Below you'll find 10 point defects in crystals that contain germanium with their maximum shift of a host atom and outward shift of the neighbours. These are calculated values. The method was PBE+D3(BJ), run in VASP.

| crystal | crystal structure | defect | max. shift of a host atom (Å) | mean outward shift of neighbours (Å) |
|---|---|---|---|---|
| GeSnO4 | Cmmm | Sn-on-Ge antisite, cell of 24 atoms | 0.12 | 0.10 |
| GeSn3Se8 | C2/m | Se vacancy (site 1 of 4), cell of 23 atoms | 0.56 | 0.02 |
| GeSnSe3S | P3m1 | S-on-Sn antisite, cell of 24 atoms | 0.09 | −0.08 |
| GeSnSe4 | P-3m1 | Ge vacancy, cell of 35 atoms | 0.41 | −0.02 |
| GeSn2Se6 | C2/m | Ge-on-Se antisite (next to 1 Ge and 2 Sn), cell of 27 atoms | 0.79 | 0.23 |
| Be2SiGeAs4 | I-4 | Si vacancy, cell of 39 atoms | 0.25 | −0.24 |
| GeSnSeS3 | P3m1 | S vacancy (site 3 of 3), cell of 23 atoms | 0.49 | 0.10 |
| GeSeS | P3m1 | S-on-Se antisite (site 1 of 2), cell of 24 atoms | 0.03 | −0.03 |
| CdGe2SnTe2 | R3m | Sn-on-Te antisite (next to 3 Cd), cell of 24 atoms | 1.97 | 0.45 |
| Ge2CO2 | I-4m2 | Ge-on-C antisite, cell of 25 atoms | 0.33 | 0.32 |

- Crystals with a larger outward shift of the neighbours mostly have a larger maximum shift of a host atom as well. It is a tendency, not a strict rule.
- The Ge-on-C antisite in Ge2CO2 and the Se vacancy in GeSn3Se8 go against this. The Ge-on-C antisite in Ge2CO2 has the larger outward shift of the neighbours, 0.32 Å against 0.02 Å. Yet its maximum shift of a host atom is smaller, 0.33 Å against 0.56 Å.
- The largest maximum shift of a host atom belongs to the Sn-on-Te antisite in CdGe2SnTe2, with 1.97 Å. The smallest belongs to the S-on-Se antisite in GeSeS, with 0.03 Å.